## Films with (0001) faces: electron affinity and ionisation energy

Here you will find calculated values of the electron affinity and ionisation energy for 9 films with (0001) faces. The calculations were done with PBE in VASP 6.6.1.

\begin{tabular}{lrrrr}
\hline
crystal & crystal structure & film & electron affinity (eV) & ionisation energy (eV) \\
\hline
K3P(0001) & P6\_3/mmc & 15.2 Å & 1.863 & 2.104 \\
Gd2O3(0001) & P-3m1 & 17.9 Å & 2.915 & 5.870 \\
CsRb2Bi(0001) & – & 12 Å, Cs at the surface & 1.843 & 1.941 \\
La2I3Cl3(0001) & – & 9 Å, I at the surface & 3.877 & 6.073 \\
NaMo3S3(0001) & P6\_3/m & 8.9 Å & 4.272 & 4.403 \\
Al2GaBiO6(0001) & – & 9 Å, Bi at the surface & 1.105 & 4.444 \\
Rb2KBi(0001) & – & 12 Å, K at the surface & 2.298 & 2.414 \\
NaMo3Se3(0001) & P6\_3/m & 9.0 Å & 4.420 & 4.476 \\
GeO2(0001) & P3\_121 & 11.6 Å & 5.036 & 8.306 \\
\hline
\end{tabular}

Of all crystals in the table, GeO2(0001) has the largest electron affinity (5.036 eV) and Al2GaBiO6(0001) the smallest (1.105 eV). The ionisation energy and the electron affinity tend to go together in this table: a higher ionisation energy usually comes with a larger electron affinity. Compare Gd2O3(0001) with NaMo3S3(0001). Although Gd2O3(0001) has the higher ionisation energy (5.870 eV, against 4.403 eV for NaMo3S3(0001)), its electron affinity of 2.915 eV is smaller than the 4.272 eV of NaMo3S3(0001). If the table is split into the 3 crystals that contain bismuth and the rest, the mean electron affinity is 1.749 eV for the first group and 3.731 eV for the second.